**Electron affinity and surface energy calculated for films with (110) faces**

Using the unnamed code, we computed the electron affinity and surface energy of 9 films with (110) faces at the r2SCAN+D3(BJ)-ATM level. The results are listed in the table.

```
crystal        crystal structure    film  electron affinity (eV)  surface energy (J/m²)
Cs2PtBr6(110)              Fm-3m   7.5 Å                     4.8                    0.2
InAgSe2(110)               I-42d   8.6 Å                     4.4                    0.4
ThCl4(110)              I4_1/amd  17.9 Å                     4.4                    0.4
CuBSe2(110)                I-42d   7.4 Å                     3.9                    0.4
HC2N3(110)                Cmc2_1   3.9 Å                     3.7                    0.4
MoO2(110)               fluorite   8.7 Å                     3.4                    2.0
ThSiO4(110)             I4_1/amd   7.6 Å                     2.6                    1.4
Mg3Zn2O5(110)             I4/mmm   6.4 Å                     2.3                    1.2
ScAlN2(110)               P4/mmm  15.0 Å                     2.2                    1.3
```

For the majority of entries, a crystal whose electron affinity is larger than that of another has a lower surface energy. Comparing MoO2(110) and Mg3Zn2O5(110) shows a deviation from this behaviour, since MoO2(110) combines a larger electron affinity (3.4 eV against 2.3 eV) with a surface energy that is higher (2.0 J/m² against 1.2 J/m²).